### Computed minimum direct gaps for crystals of two elements

The following table presents calculated values of the minimum direct gaps for 12 crystals of two elements. The calculations were performed in SIESTA with PBE+SOC. The crystal structures used in these calculations had previously been relaxed with PBEsol. Whereas the other quantities were calculated, the mean atomic mass is fixed by the chemical formula.

```
crystal               mean atomic mass (u)  minimum direct gap (eV)
KF (rock salt)                          29                     6.25
SiC (wurtzite)                          20                     3.97
Li2Se (antifluorite)                    31                     3.48
Li3Sb (Fm-3m)                           36                     2.24
TlF (rock salt)                        112                     1.85
SnC (wurtzite)                          65                     1.21
K3Sb (Fm-3m)                            60                     0.80
Si2Ge (Imma)                            43                     0.52
SiGe2 (P3m1)                            58                     0.46
GaAs (zinc blende)                      72                     0.41
Na3Sb (Fm-3m)                           48                     0.35
SiSn (wurtzite)                         73                     0.16
```

A tendency can be observed for the minimum direct gap to be smaller in crystals whose mean atomic mass is higher, though not without exceptions. TlF departs from this tendency: its mean atomic mass is higher than that of Na3Sb (112 u against 48 u), yet its minimum direct gap is larger (1.85 eV against 0.35 eV). Among these crystals, the minimum direct gap is largest for KF (6.25 eV) and smallest for SiSn (0.16 eV).